**Calculated density of states near the Fermi level and work function of films with (100) faces**

Below are the density of states near the Fermi level and work function of 13 films with (100) faces. All values were calculated with optB86b-vdW, using VASP 6.6.1. Before these calculations, the structures were relaxed with r2SCAN.

```
crystal        crystal structure    film  DOS within 0.2 eV of the Fermi level (states/eV per atom)  work function (eV)
Zr2Sb(100)                I4/mmm  10.2 Å                                                      1.093               3.767
Hf2In5(100)               P4/mbm  15.3 Å                                                      0.760               3.962
WSiGe(100)                  I4mm   6.5 Å                                                      0.745               5.015
La2Ni2Sn(100)             P4/mbm  11.2 Å                                                      0.667               2.723
NiPdGe2(100)              Pmn2_1   3.5 Å                                                      0.648               4.934
NbWGe4(100)                 C2/m  12.5 Å                                                      0.586               4.354
CoPtSiGe(100)             Pmn2_1   8.7 Å                                                      0.580               4.928
ZrCoBC(100)               P4/nmm  10.1 Å                                                      0.504               4.525
TiTaSi4(100)                Amm2   8.8 Å                                                      0.494               4.740
Al5Ag(100)                  C2/m   7.0 Å                                                      0.490               4.093
HfTiN2(100)                 C2/m  13.9 Å                                                      0.453               3.742
PtIrSiGe(100)             Pmn2_1  10.8 Å                                                      0.371               5.005
ThAgPO(100)               P4/nmm   9.9 Å                                                      0.115               3.479
```

The highest density of states near the Fermi level belongs to Zr2Sb(100) (1.093 states/eV per atom), the lowest density of states near the Fermi level to ThAgPO(100) (0.115 states/eV per atom). Between the density of states near the Fermi level and the work function there is no clear relation in this data.